The following table gives the Poisson's ratio, elastic constant C44 and transverse speed of sound of 15 crystals that contain iron, as calculated in MACE with MACE-MPA-0.

| crystal | structure | Poisson's ratio | C44 (GPa) | transverse speed of sound (km/s) |
|---|---|---|---|---|
| ScFe5 | P6/mmm | 0.236 | 80.62 | 3.5 |
| ZrFe6Si6 | P6/mmm | 0.247 | 86.87 | 4.0 |
| GaFe3Co4 | P4/mmm | 0.281 | 147.42 | 3.6 |
| FeMoAsP | P3m1 | 0.287 | 168.39 | 3.5 |
| Fe8Co7Ni | P4/mmm | 0.289 | 140.76 | 3.5 |
| FePt2Mo | P4/mmm | 0.292 | 139.62 | 2.8 |
| Cr2FeTe4 | spinel | 0.307 | 22.02 | 1.7 |
| Fe3Co2Pt7 | P-4m2 | 0.311 | 126.26 | 2.5 |
| Al3Fe | Cu3Au type | 0.320 | 62.19 | 3.6 |
| Fe9CoPd2 | P4/mmm | 0.329 | 109.21 | 2.9 |
| Fe3Ni3Sn2 | P-6m2 | 0.332 | 50.49 | 2.4 |
| FeRuPb2O6 | Fm-3m | 0.349 | 54.44 | 2.5 |
| Fe2NiIr | P3m1 | 0.354 | 52.26 | 2.3 |
| Fe3As | Cu3Au type | 0.364 | 76.46 | 2.1 |
| Mn2CdFe4Pb | R-3m | 0.389 | 27.03 | 1.7 |

The transverse speed of sound and the Poisson's ratio mostly move in opposite directions. A crystal with a higher transverse speed of sound usually has a lower Poisson's ratio. Comparing FeRuPb2O6 with Cr2FeTe4 shows an exception. The transverse speed of sound of FeRuPb2O6 is higher (2.5 km/s against 1.7 km/s), while its Poisson's ratio is higher (0.349 against 0.307).